Here are 9 point defects in crystals that contain titanium with their distance to the site's neighbours and change in volume per atom. The values come from SevenNet-l3i5+D3(BJ) calculations run in SevenNet.

| crystal | crystal structure | defect | mean distance to neighbours (Å) | change in volume (%) |
|---|---|---|---|---|
| Mg2TiSiO6 | R3 | Bi-doped, cell of 40 atoms | 2.22 | 5.919 |
| Ti2SiGeO8 | Immm | Er-doped, cell of 36 atoms | 2.14 | 3.401 |
| BaTiO3 | Amm2 | Cs-doped, cell of 40 atoms | 2.94 | 1.669 |
| Sr2HfTiO6 | I4/m | Sn-doped, cell of 40 atoms | 2.05 | 1.448 |
| HfTiO4 | Cm | 16.7% Nb | 2.05 | 1.305 |
| ZrTiPb2O6 | Pmm2 | N-doped, cell of 40 atoms | 2.01 | 0.294 |
| Ti2Sn3Se5S5 | P3m1 | 16.7% Sb | 2.73 | −0.166 |
| TiPI | P3m1 | S-doped, cell of 27 atoms | 2.41 | −0.806 |
| PbTiO3 | P4mm | 12.5% Bi | 2.56 | −1.321 |

I don't see any clear relation between the change in volume per atom and the distance to the site's neighbours in this table. The largest change in volume per atom here belongs to Bi-doped Mg2TiSiO6, at 5.919 %. The smallest change in volume per atom belongs to PbTiO3 with 12.5% Bi, at −1.321 %.